### Table of net spin moment per atom, density of states near the Fermi level and lattice parameter a for crystals with the half-Heusler structure that contain antimony

The table lists the net spin moment per atom, density of states near the Fermi level and lattice parameter a of 9 crystals with the half-Heusler structure that contain antimony, calculated with PBEsol in VASP 6.6.1. The mean atomic mass comes from the formula, not from the calculations.

| crystal | net moment per atom (μB) | mean atomic mass (u) | DOS within 0.2 eV of the Fermi level (states/eV per atom) | a (Å) |
|---|---|---|---|---|
| MnNiSb | 1.33 | 78 | 0.244 | 5.820 |
| MnPdSb | 1.34 | 94 | 0.274 | 6.120 |
| MnIrSb | 1.00 | 123 | 0.433 | 6.030 |
| MnAuSb | 1.52 | 125 | 0.478 | 6.340 |
| CrNiSb | 1.00 | 77 | 0.645 | 5.800 |
| TiFeSb | 0.32 | 75 | 1.164 | 5.872 |
| HoPtSb | 1.26 | 161 | 2.111 | 6.535 |
| ErNiSb | 0.95 | 116 | 2.631 | 6.257 |
| TmNiSb | 0.57 | 116 | 3.192 | 6.261 |

The net spin moment per atom and the density of states near the Fermi level tend to move in opposite directions across the table. A counterexample is MnAuSb, whose net spin moment per atom of 1.52 μB is larger than the 1.33 μB of MnNiSb, while its density of states near the Fermi level, 0.478 states/eV per atom, is higher than the 0.244 states/eV per atom found for MnNiSb. The 4 crystals that contain manganese have a mean net spin moment per atom of 1.30 μB, the others one of 0.82 μB.